The table below lists the lattice parameter a, Drude plasma energy, density and Fermi velocity of 11 crystals of the Cu3Au type, all calculated with r2SCAN in the unnamed code.

```
crystal   a (Å)  Drude plasma energy (eV)  density (g/cm³)  mean Fermi velocity (×10⁵ m/s)
TiPd3    3.8926                     2.689            10.34                            2.69
AuPd3    3.9621                     6.386            13.78                            3.09
Pt3Sn    4.0252                     2.358            17.92                            3.26
Zr3Al    4.3760                     3.752             5.96                            3.29
MgPd3    3.9314                     6.043             9.39                            3.31
NbW3     4.0645                     7.419            15.94                            3.51
LuPd3    4.0492                     4.973            12.36                            4.69
ZrRu3    3.9348                     7.535            10.75                            5.09
NbIr3    3.8992                     5.522            18.75                            6.56
LuIn3    4.5616                     6.757             9.09                            8.31
MgAg3    4.1185                     8.980             8.27                           13.47
```

MgAg3 stands out with the highest Drude plasma energy in the table (8.980 eV), and Pt3Sn has the lowest Drude plasma energy (2.358 eV). Crystals with a higher Drude plasma energy mostly have a higher Fermi velocity as well, though the trend is not strict. Compare AuPd3 with LuPd3: the Drude plasma energy is higher for AuPd3 (6.386 eV against 4.973 eV), while the Fermi velocity is lower (3.09 ×10⁵ m/s against 4.69 ×10⁵ m/s).